**Calculated minimum direct gaps of crystals of space group Pmm2**

This table gives calculated values of minimum direct gaps for 10 crystals of space group Pmm2. The calculations were done with PBE in GPAW. These calculations start from crystal structures that had been relaxed with another method, namely PBEsol. The mean atomic mass is fixed by the formula alone, so it does not depend on the calculations.

\begin{tabular}{lrr}
\hline
crystal & mean atomic mass (u) & minimum direct gap (eV) \\
\hline
Ca2HfSnO6 & 47.34 & 3.34 \\
Zr3HfO8 & 48.35 & 4.26 \\
W3MoO12 & 52.47 & 0.38 \\
Ba3MgSn4O12 & 55.16 & 1.37 \\
ZrSnPb2O6 & 72.03 & 2.76 \\
ZrHfPb2O6 & 78.01 & 2.53 \\
Mg3HgTe3S & 86.05 & 1.21 \\
Cd4TeSe2S & 95.91 & 0.52 \\
Cd3HgTe3S & 119.08 & 0.19 \\
MgZnHg2Te4 & 125.16 & 0.38 \\
\hline
\end{tabular}

The minimum direct gap ranges from 0.19 eV for Cd3HgTe3S up to 4.26 eV for Zr3HfO8. There is a tendency here: the larger the minimum direct gap, the lower the mean atomic mass. It does not hold for every pair. Compare ZrHfPb2O6 with W3MoO12. Although ZrHfPb2O6 has the larger minimum direct gap of the two (2.53 eV and 0.38 eV), its mean atomic mass of 78.01 u is higher than the 52.47 u of W3MoO12. The mean minimum direct gap is 3.38 eV for the 3 crystals that contain hafnium, and 0.97 eV for those that do not.